# Computed electron affinity, band gap and ionisation energy of films with (11-20) faces

For 6 films with (11-20) faces I ran BEEF-vdW calculations in VASP. The table gives the resulting electron affinity, band gap and ionisation energy. All structures had been relaxed with HSE06 first.

| crystal | crystal structure | film | electron affinity (eV) | band gap (eV) | ionisation energy (eV) |
|---|---|---|---|---|---|
| La2MgHfO6(11-20) | R-3 | 11.4 Å | 2.5 | 3.61 | 6.1 |
| AlBPN(11-20) | P3m1 | 4.7 Å | 4.1 | 1.55 | 5.7 |
| InHgPSe(11-20) | R3m | 12.6 Å | 4.8 | 0.72 | 5.6 |
| In4AsP3(11-20) | R3m | 10.5 Å | 4.4 | 0.99 | 5.4 |
| KZnP(11-20) | P6_3/mmc | 8.1 Å | 2.8 | 1.24 | 4.0 |
| Mg3N2(11-20) | R-3c | 10.8 Å | 2.7 | 0.49 | 3.2 |

The band gap ranges from 0.49 eV for Mg3N2(11-20) to 3.61 eV for La2MgHfO6(11-20). Where the ionisation energy is higher, the band gap is mostly larger as well. One exception: InHgPSe(11-20) has a higher ionisation energy than KZnP(11-20), 5.6 eV against 4.0 eV, but its band gap is smaller, 0.72 eV against 1.24 eV.